# Sulfur-doped crystals: maximum gap near the Fermi level and distance to the site's neighbours

Here we have 15 sulfur-doped crystals, and for each one the table lists the maximum gap near the Fermi level and distance to the site's neighbours, which we calculated with HISS in the unnamed code.

| crystal | crystal structure | defect | max. gap near the Fermi level (eV) | mean distance to neighbours (Å) |
|---|---|---|---|---|
| ZnGeO3 | Pnma | S-doped, cell of 40 atoms | 4.411 | 2.2220 |
| MgWO4 | P2/c | S-doped, cell of 24 atoms | 4.029 | 2.1485 |
| GaAgO2 | Pna2_1 | S-doped, cell of 32 atoms | 2.196 | 2.2380 |
| PbO2 | Pa-3 | S-doped, cell of 48 atoms | 0.449 | 2.4499 |
| Mg2BiAsO6 | Cmcm | S-doped, cell of 40 atoms | 4.736 | 2.4636 |
| Sr3V2O8 | R-3m | S-doped, cell of 52 atoms | 5.114 | 2.1356 |
| Cu3PSe4 | Pmn2_1 | S-doped, cell of 32 atoms | 1.986 | 2.2731 |
| CuScO2 | P6_3/mmc | S-doped, cell of 32 atoms | 3.877 | 2.0985 |
| ZnAl2O4 | spinel | S-doped, cell of 28 atoms | 5.578 | 2.2095 |
| Ta2VO6 | P4_2/mnm | S-doped, cell of 36 atoms | 2.185 | 2.3127 |
| PbSe2 | I4/mcm | S-doped, cell of 24 atoms | 0.459 | 2.2143 |
| GdTaO4 | C2/c | S-doped, cell of 24 atoms | 5.462 | 2.3510 |
| BaWO4 | I4_1/a | S-doped, cell of 24 atoms | 5.324 | 2.1808 |
| MgSe | zinc blende | S-doped, cell of 54 atoms | 4.144 | 2.4766 |
| MgPSe3 | – | S-doped, sheet, cell of 40 atoms | 3.662 | 2.0239 |

If you try to match maximum gap near the Fermi level against distance to the site's neighbours, nothing systematic comes out here.